Crystals of space group P3m1: elastic constant C11 and mean nearest-neighbour distance

Listed here are 17 crystals of space group P3m1 together with their elastic constant C11 and mean nearest-neighbour distance, each obtained from a SevenNet-0 calculation in SevenNet 0.13.0.

| crystal | C11 (GPa) | mean nearest-neighbour distance (Å) |
|---|---|---|
| AlGaInSb3 | 60 | 2.72 |
| ZnSiSb2 | 61 | 2.60 |
| AlGa2SbAs2 | 85 | 2.51 |
| MgZn3Se4 | 82 | 2.50 |
| MgMn5Se3S3 | 71 | 2.48 |
| Al2NiCuPt | 194 | 2.46 |
| NaNiCuS2 | 93 | 2.40 |
| LaGdO3 | 191 | 2.37 |
| Ni3Si5Bi | 144 | 2.36 |
| ZnBeS2 | 123 | 2.18 |
| ZrTiMoN3 | 319 | 2.17 |
| Ta2NbVC2 | 305 | 2.14 |
| YAlIn2N4 | 181 | 2.10 |
| Zn5HgO6 | 157 | 2.02 |
| Sc3Al2InN6 | 223 | 2.01 |
| Al3InC2O2 | 212 | 1.95 |
| YAl4BN6 | 139 | 1.85 |

Crystals with a larger mean nearest-neighbour distance tend to have a lower elastic constant C11, though the trend is not strict. Compare ZrTiMoN3 with YAl4BN6. The former has the larger mean nearest-neighbour distance, 2.17 Å against 1.85 Å, but its elastic constant C11 is higher, 319 GPa against 139 GPa. A near match in mean nearest-neighbour distance (2.18 Å for ZnBeS2, 2.17 Å for ZrTiMoN3) does not carry over to the elastic constant C11, which is 123 GPa for ZnBeS2 and 319 GPa for ZrTiMoN3.